Listed are 11 films with (110) faces that contain silver together with their surface energy and mean nearest-neighbour distance. The values were calculated in UPET 0.3.1 with PET-OMat-S.

| crystal | crystal structure | film | surface energy (J/m²) | mean nearest-neighbour distance (Å) |
|---|---|---|---|---|
| TiAg(110) | P4/nmm | 6.1 Å | 1.491 | 2.816 |
| AlAgRhRu(110) | F-43m | 8.7 Å | 1.402 | 2.591 |
| CoCu2Ag(110) | P4/mmm | 3.8 Å | 1.372 | 2.439 |
| NiAg2Pd(110) | Pmmm | 4.6 Å | 1.038 | 2.622 |
| MgAg2(110) | C2/m | 8.9 Å | 0.858 | 2.821 |
| NiCuAgSn(110) | F-43m | 8.7 Å | 0.776 | 2.631 |
| Mg2ZnAg(110) | Heusler | 11.7 Å | 0.700 | 2.846 |
| LiInAg2(110) | Heusler | 9.4 Å | 0.643 | 2.812 |
| CdAg2(110) | Immm | 9.8 Å | 0.625 | 2.962 |
| InAgS2(110) | I-42d | 6.3 Å | 0.348 | 2.452 |
| InAgSe2(110) | I-42d | 4.3 Å | 0.223 | 2.561 |

With 2.962 Å, CdAg2(110) shows the largest mean nearest-neighbour distance of the set, while CoCu2Ag(110), with 2.439 Å, shows the smallest. The values of the surface energy and of the mean nearest-neighbour distance appear largely unrelated in the present selection.